For 13 crystals that contain sodium we collect here the volume per atom and density, obtained from calculations with PBE in the unnamed plane-wave code. Only the mean atomic mass is not a calculated quantity here. It is determined by the chemical formula.

```
crystal,volume per atom (Å³),mean atomic mass (u),density (g/cm³)
Na2Nb (I4/mcm),29.38,46,2.616
NaRu (WC type),16.55,62,6.224
Na2H3 (R-3c),13.91,10,1.170
NaF (CsCl type),11.76,21,2.965
Na2IF (R-3m),23.22,48,3.430
Na3SbTe3 (P2_13),32.38,82,4.202
Na3SbF6 (Fm-3m),17.16,30,2.948
NaAsTe3 (cubic perovskite),34.32,96,4.652
NaP2 (P4_2/nmc),19.41,28,2.422
NaNb (rock salt),23.48,58,4.099
Na3Rh (P4/mmm),22.42,43,3.183
NaB3 (R-3m),11.94,14,1.927
Na3Te4 (P4/mmm),30.01,83,4.580
```

Of the crystals in the table, NaRu has the highest density, at 6.224 g/cm³, and Na2H3 the lowest, at 1.170 g/cm³. The density and the mean atomic mass broadly go together: where the density is higher, the mean atomic mass is usually higher as well. One exception is NaRu: its density of 6.224 g/cm³ is higher than that of Na3Te4 (4.580 g/cm³), but its mean atomic mass, 62 u, is lower than the 83 u of Na3Te4. One might expect the crystal with heavier atoms to be the denser one. For Na3Te4 and NaRu this is not so, because the volume per atom of Na3Te4, 30.01 Å³, is enough above that of NaRu, 16.55 Å³, to make Na3Te4 the less dense. For the 3 crystals that contain tellurium, the density averages 4.478 g/cm³. The other crystals in the table average 3.098 g/cm³. One should expect the volumes from PBE to be slightly larger than measured ones. The densities are then slightly too low.